Minimum direct gaps calculated for crystals of three elements

Calculations with SCAN in VASP 6.6.1 provided the minimum direct gaps of the 15 crystals of three elements listed here. All calculations start from structures relaxed with r2SCAN. The column with the mean atomic mass follows from the formula alone.

```
crystal           mean atomic mass (u)  minimum direct gap (eV)
HfGeO4 (R-3m)                     52.5                      5.0
ZrHfO4 (Pban)                     55.6                      4.9
NaReO4 (I4_1/a)                   45.5                      3.8
MgZn2O3 (I4/mmm)                  33.8                      3.4
GaAlN2 (C2/m)                     31.2                      2.7
Hf2N2O (C2/m)                     80.2                      2.6
CsCu2I3 (Cmcm)                   106.8                      2.5
CaZn2O3 (I4/mmm)                  36.5                      2.4
Rb2SeBr6 (Fm-3m)                  81.0                      2.3
ZrTi2O6 (Immm)                    31.4                      1.9
ZnPbS2 (P-4m2)                    84.2                      1.9
TiSi5C6 (P3m1)                    21.7                      1.7
Al6Sb5As (Cm)                     70.5                      1.4
WMoO6 (Imma)                      47.0                      0.5
ZrTiSe4 (P-4m2)                   75.8                      0.3
```

The largest minimum direct gap belongs to HfGeO4 (5.0 eV). The smallest belongs to ZrTiSe4 (0.3 eV). A plot of the mean atomic mass against the minimum direct gap would show no clear trend for this set. Averaged over the 3 crystals that contain hafnium, the minimum direct gap is 4.2 eV, compared with 2.1 eV for the rest.